Point defects in crystals that contain aluminium: change in volume per atom and distance to the site's neighbours

We start from a table of 9 point defects in crystals that contain aluminium. The columns give the change in volume per atom and distance to the site's neighbours, which were obtained from MACE-MPA-0 calculations run in MACE.

\begin{tabular}{lrrrr}
\hline
crystal & crystal structure & defect & change in volume (\%) & mean distance to neighbours (Å) \\
\hline
ScAlGa4N6 & Cm & P-doped, cell of 36 atoms & 3.6 & 2.2903 \\
AlGaB2N4 & P3m1 & Cd-doped, cell of 32 atoms & 3.5 & 2.0879 \\
Al2GaInN4 & Pm & Sn-doped, cell of 32 atoms & 2.3 & 2.0998 \\
Al5AsP4 & R3m & 20\% Ge & 1.6 & 2.4468 \\
AlGaPN & Pmm2 & Cd-doped, cell of 32 atoms & 1.2 & 2.3872 \\
AlGaO3 & R3c & Zn-doped, cell of 40 atoms & 0.8 & 2.1064 \\
ZnAlInSe4 & I-4 & As-doped, cell of 35 atoms & 0.2 & 2.5015 \\
CrAl5 & P6\_322 & Mn-doped, cell of 36 atoms & -0.2 & 2.7346 \\
AlIn5Sb6 & Cm & Zn-doped, cell of 24 atoms & -1.8 & 2.6935 \\
\hline
\end{tabular}

Reading down the change in volume per atom column, P-doped ScAlGa4N6 has the largest value at 3.6 %, and Zn-doped AlIn5Sb6 has the smallest at -1.8 %. Comparing the columns, crystals with a larger change in volume per atom mostly have a smaller distance to the site's neighbours. A departure from this is found for P-doped ScAlGa4N6 and Sn-doped Al2GaInN4. Although the change in volume per atom of P-doped ScAlGa4N6 is larger (3.6 % versus 2.3 %), its distance to the site's neighbours is larger (2.2903 Å versus 2.0998 Å). Al5AsP4 with 20% Ge and Zn-doped AlGaO3 also go against the tendency. The change in volume per atom of Al5AsP4 with 20% Ge is larger (1.6 % versus 0.8 %), and still the distance to the site's neighbours of Al5AsP4 with 20% Ge, at 2.4468 Å, is larger than that of Zn-doped AlGaO3, at 2.1064 Å. If we pick out the 4 crystals that contain nitrogen, their mean change in volume per atom is 2.6 %, compared with 0.1 % for the remaining ones.